For 13 films with (11-20) faces, the electron affinity and ionisation energy were calculated with LDA using CP2K, and the results are given below. These calculations start from structures relaxed with another method, PBEsol.

| crystal | crystal structure | film | electron affinity (eV) | ionisation energy (eV) |
|---|---|---|---|---|
| AgHF2(11-20) | R-3m | 7.4 Å | 4.752 | 6.305 |
| MgZn3O4(11-20) | R3m | 8.1 Å | 4.553 | 6.071 |
| MgZnO2(11-20) | P3m1 | 8.2 Å | 4.001 | 6.014 |
| Zn5Te3S2(11-20) | R3m | 8.2 Å | 3.695 | 5.510 |
| SiGe2Sn(11-20) | P3m1 | 4.1 Å, H-capped | 2.788 | 5.288 |
| Al2PN(11-20) | P3m1 | 8.6 Å | 4.101 | 5.143 |
| In5SbAs4(11-20) | R3m | 4.4 Å | 3.777 | 5.140 |
| MnHgTeSe(11-20) | P3m1 | 4.4 Å | 4.395 | 5.076 |
| AlGa2SbAs2(11-20) | P3m1 | 6.2 Å | 4.963 | 5.070 |
| InCuO2(11-20) | P6_3/mmc | 5.0 Å | 4.741 | 4.998 |
| SiGe3Sn2(11-20) | P3m1 | 4.2 Å, H-capped | 3.012 | 4.857 |
| CuH(11-20) | wurtzite | 5.7 Å | 3.873 | 4.640 |
| Si2GeC(11-20) | P3m1 | 8.6 Å | 4.567 | 4.629 |

Sorting by electron affinity gives no clear order in ionisation energy. The highest ionisation energy in the table belongs to AgHF2(11-20) (6.305 eV), the lowest to Si2GeC(11-20) (4.629 eV).